### Volume per atom and Fermi velocity of selected crystals that contain iridium

All values below are calculated results, not measurements: volume per atom and Fermi velocity of 10 crystals that contain iridium, obtained with PBEsol using VASP.

| crystal | volume per atom (Å³) | mean Fermi velocity (×10⁵ m/s) |
|---|---|---|
| MnAl2Ir (P4/mmm) | 12.883 | 4.1 |
| AgIr3 (P4/mmm) | 14.681 | 5.1 |
| NbCo2Ir (P4/mmm) | 12.650 | 3.2 |
| AuIr (CsCl type) | 15.519 | 3.7 |
| CuIr (NiAs type) | 13.014 | 3.0 |
| VIr3 (Cu3Au type) | 13.678 | 4.7 |
| AlCo2Ir (Immm) | 12.082 | 2.3 |
| IrSi (zinc blende) | 18.646 | 8.4 |
| MnIrSb (half-Heusler) | 18.272 | 4.3 |
| Li2InIr (F-43m) | 15.138 | 8.0 |

- There is a positive tendency between Fermi velocity and volume per atom. Where the Fermi velocity is higher, the volume per atom is mostly larger too.
- VIr3 goes against this: its Fermi velocity is higher than that of AuIr (4.7 ×10⁵ m/s against 3.7 ×10⁵ m/s), yet its volume per atom is smaller (13.678 Å³ against 15.519 Å³).
- The highest Fermi velocity in the table belongs to IrSi (8.4 ×10⁵ m/s), the lowest to AlCo2Ir (2.3 ×10⁵ m/s).